Using SevenNet 0.13.0 at the SevenNet-0+D3(BJ) level, we obtain the minimum optical phonon frequency and longitudinal speed of sound of 13 crystals that contain magnesium, listed in the table.

```
crystal,min. optical phonon at Γ (cm⁻¹),longitudinal speed of sound (km/s)
NaMgHI2 (P2/m),40,3.4
Mg2GaAgSe4 (I-42m),38,3.9
Mg2CdSnO4 (Pm),81,5.2
Mg4Hf2SiSnN8 (P1),102,6.2
MgNb2O6 (P2_12_12),50,6.5
MgGa4CdO8 (F-43m),119,6.5
MgZr2O5 (Cmcm),82,7.0
MgSc4ZnO8 (F-43m),116,7.6
MgGeO3 (R32),200,7.7
Mg4SiSnO8 (F-43m),156,7.8
MgTiO3 (R3c),222,8.2
MgSiO3 (C2/m),143,8.3
Mg4Si3GeN8 (P1),180,9.1
```

The minimum optical phonon frequency spans from 38 cm⁻¹ for Mg2GaAgSe4 to 222 cm⁻¹ for MgTiO3. The table shows a tendency for the longitudinal speed of sound to increase with the minimum optical phonon frequency. A case that does not fit is the comparison of MgGeO3 (minimum optical phonon frequency 200 cm⁻¹, longitudinal speed of sound 7.7 km/s) with MgSiO3 (minimum optical phonon frequency 143 cm⁻¹, longitudinal speed of sound 8.3 km/s), where the higher minimum optical phonon frequency is accompanied by a lower longitudinal speed of sound.